Table of density, band gap, lattice parameter c and lattice parameter b for crystals of space group C222

This entry collects the density, band gap, lattice parameter c and lattice parameter b of 10 crystals of space group C222. The values are results of PW91 calculations performed with SIESTA.

| crystal | density (g/cm³) | band gap (eV) | c (Å) | b (Å) |
|---|---|---|---|---|
| TiSi3O8 | 3.75 | 3.0 | 5.1084 | 8.847 |
| GeC2O6 | 3.29 | 3.6 | 5.2055 | 8.250 |
| Ti3SiO8 | 3.78 | 2.0 | 5.2841 | 9.446 |
| Si2CO6 | 2.56 | 5.9 | 5.2930 | 8.225 |
| TiC2O6 | 2.65 | 2.7 | 5.4178 | 9.051 |
| Zr2HfTiO8 | 5.38 | 2.9 | 5.6101 | 10.536 |
| TiSi2O6 | 2.31 | 4.2 | 5.8533 | 9.472 |
| Si2SnO6 | 3.03 | 3.0 | 5.8926 | 9.513 |
| ZrSi2O6 | 2.57 | 5.2 | 6.0504 | 9.939 |
| TiGe2O6 | 2.92 | 3.7 | 6.1171 | 9.843 |

Taken as a whole, the table shows a lower density for crystals whose band gap is larger. The tendency does not hold for GeC2O6 and TiC2O6. With a band gap of 3.6 eV, GeC2O6 lies above TiC2O6 at 2.7 eV, yet the density of GeC2O6 is higher, with 3.29 g/cm³ against 2.65 g/cm³.